Crystals that contain potassium: minimum direct gaps

Below are the minimum direct gaps of 13 crystals that contain potassium. None of these numbers are measured. They come from PBEsol calculations done in SIESTA. For the structures themselves, a relaxation with PBE was done first, and these calculations start from it. The average atomic mass is just a consequence of the composition, so it is not an output of the calculations.

| crystal | minimum direct gap (eV) | mean atomic mass (u) |
|---|---|---|
| K2MgPbO4 (F-43m) | 1.11 | 46.7 |
| CsKPtBr3Cl3 (R3m) | 1.49 | 79.2 |
| KBiO2 (R-3m) | 1.61 | 70.0 |
| K2TaNbO6 (P4/mmm) | 1.78 | 44.8 |
| K2TaNbO6 (R3m) | 2.12 | 44.8 |
| KSbO3 (R-3) | 2.72 | 41.8 |
| K2MgSiO4 (F-43m) | 2.76 | 24.3 |
| KZr2AlO6 (Amm2) | 3.53 | 34.5 |
| KScHf2O6 (Amm2) | 3.59 | 53.7 |
| KScZr2O6 (Amm2) | 3.63 | 36.2 |
| KLaO2 (R-3m) | 3.78 | 52.5 |
| KLaHf2O6 (Imm2) | 3.90 | 63.1 |
| K2BrCl (R-3m) | 4.47 | 48.4 |

The minimum direct gap is largest for K2BrCl, with 4.47 eV, and smallest for K2MgPbO4, with 1.11 eV. Comparing the minimum direct gap with the mean atomic mass across the table, no obvious trend shows up.